The table below lists the elastic constant C13, density, bulk modulus and Debye temperature of 13 crystals of space group I4/mmm, which I calculated with MACE-MPA-0 in MACE 0.3.16.

| crystal | C13 (GPa) | density (g/cm³) | bulk modulus (GPa) | elastic Debye temperature (K) |
|---|---|---|---|---|
| NiAuSn | 80.47 | 11.641 | 92 | 168.6 |
| NiCu2Ru | 158.40 | 9.666 | 185 | 371.1 |
| MnCo5Pd2 | 128.99 | 9.373 | 164 | 430.3 |
| FeNi2Pd | 155.15 | 9.346 | 185 | 420.1 |
| V7Ir | 153.13 | 8.449 | 211 | 398.1 |
| NbAl5Pt2 | 109.23 | 8.437 | 141 | 377.7 |
| In4Ag3 | 40.31 | 8.130 | 42 | 100.5 |
| SrGa2Pd2 | 48.31 | 7.003 | 58 | 213.1 |
| Li2Ta2CdO7 | 68.23 | 6.815 | 118 | 446.9 |
| HfAl3 | 47.69 | 6.367 | 118 | 484.4 |
| La2AsO2 | 64.70 | 6.204 | 96 | 294.7 |
| Al3Fe2 | 105.16 | 5.247 | 149 | 618.9 |
| CsMn2B2 | 9.49 | 4.581 | 39 | 293.6 |

Of all entries, NiAuSn comes out with the highest density (11.641 g/cm³). The lowest density is that of CsMn2B2, at 4.581 g/cm³. Sorting by elastic constant C13 roughly sorts by density too, since higher elastic constants C13 tend to come with higher densities. I note Al3Fe2 against In4Ag3 as an exception: the elastic constant C13 is 105.16 GPa vs. 40.31 GPa, so the elastic constant C13 of Al3Fe2 is higher, while its density, 5.247 g/cm³, is lower than the 8.130 g/cm³ I get for In4Ag3. Averaged over the 3 crystals that contain nickel, the density is 10.218 g/cm³. For the rest it is 7.061 g/cm³.